Computed defect formation energy and maximum shift of a host atom for oxygen interstitials

Computed with rVV10 (unnamed code): defect formation energy and maximum shift of a host atom for 7 oxygen interstitials.

| crystal | crystal structure | defect | defect formation energy (eV) | max. shift of a host atom (Å) |
|---|---|---|---|---|
| NbMoS4 | P-6m2 | O interstitial, +3% biaxial strain in the (0001) plane, cell of 25 atoms | −0.430 | 0.318 |
| TiNb2PtS8 | P3m1 | O interstitial, cell of 37 atoms | −0.538 | 0.344 |
| InGe2SbTe5 | P3m1 | O interstitial, cell of 37 atoms | −0.638 | 1.052 |
| WMoTe4 | P2_1/m | O interstitial, cell of 25 atoms | −0.740 | 1.343 |
| W4Te7Se | Cm | O interstitial, cell of 25 atoms | −1.322 | 0.094 |
| TaWSe3S | P3m1 | O interstitial, cell of 25 atoms | −1.370 | 0.503 |
| ZrMoSe4 | P-6m2 | O interstitial, cell of 25 atoms | −2.644 | 0.671 |

Sorting by the defect formation energy does not sort the maximum shift of a host atom in any clear way. The O interstitial in WMoTe4 has the largest maximum shift of a host atom (1.343 Å), the O interstitial in W4Te7Se the smallest (0.094 Å). These are neutral defects. Atoms added or removed are taken from or put into the pure elements.